Table of bulk modulus and maximum zone-centre phonon frequency without LO shift for crystals that contain zirconium

For each of the 9 crystals that contain zirconium below, the bulk modulus and maximum zone-centre phonon frequency without LO shift were calculated with SevenNet-l3i5, using SevenNet.

```
crystal     structure  bulk modulus (GPa)  max. phonon at Γ, no LO shift (cm⁻¹)
ZrCrN2            P-6              230.32                                700.69
ZrNbN2            P-6              257.56                                631.72
Zr5AlSiC3         R3m              144.40                                596.07
ZrWN2           P-3m1              325.60                                529.14
ZrSnO3            R3m              109.38                                525.73
Zr4CrN5          I4/m              211.66                                493.27
Zr2Cr2ReW        C2/m              193.41                                307.23
SrZrCo4Ge4       C2/m              121.73                                290.25
Zr3Hf3AlPb        R-3              100.73                                215.14
```

As a rule, though not always, a higher maximum zone-centre phonon frequency without LO shift comes with a higher bulk modulus. The tendency does not hold for ZrCrN2 and ZrWN2. Although ZrCrN2 has a higher maximum zone-centre phonon frequency without LO shift (700.69 cm⁻¹, against 529.14 cm⁻¹ for ZrWN2), its bulk modulus of 230.32 GPa is lower than the 325.60 GPa of ZrWN2.

The 4 crystals that contain nitrogen have a mean bulk modulus of 256.29 GPa. For the remainder the mean is 133.93 GPa. Of the crystals listed, ZrWN2 has the highest bulk modulus (325.60 GPa) and Zr3Hf3AlPb the lowest (100.73 GPa).